Results for crystals of two elements: Drude plasma energy and volume per atom

For 6 crystals of two elements, Drude plasma energy and volume per atom were calculated with PBEsol using VASP. The results are given below.

| crystal | structure | Drude plasma energy (eV) | volume per atom (Å³) |
|---|---|---|---|
| TiH2 | rutile | 2.50 | 7.7 |
| Cu4Mo | I4/m | 3.14 | 12.3 |
| NiPd | Pmmn | 6.10 | 12.6 |
| CoIr | P-6m2 | 6.25 | 12.5 |
| IrRu5 | R32 | 7.95 | 13.4 |
| IrRu5 | P-6m2 | 8.19 | 13.4 |

Of all entries, IrRu5 (P-6m2) shows the highest Drude plasma energy (8.19 eV) and TiH2 the lowest (2.50 eV). Drude plasma energy and volume per atom tend to move together here. Crystals with a higher Drude plasma energy mostly show a larger volume per atom. Compared with NiPd, CoIr has a higher Drude plasma energy (6.25 eV against 6.10 eV) but a smaller volume per atom (12.5 Å³ against 12.6 Å³), contrary to the tendency. Averaged over the 3 entries that contain iridium, the Drude plasma energy is 7.46 eV, compared with 3.91 eV for the rest.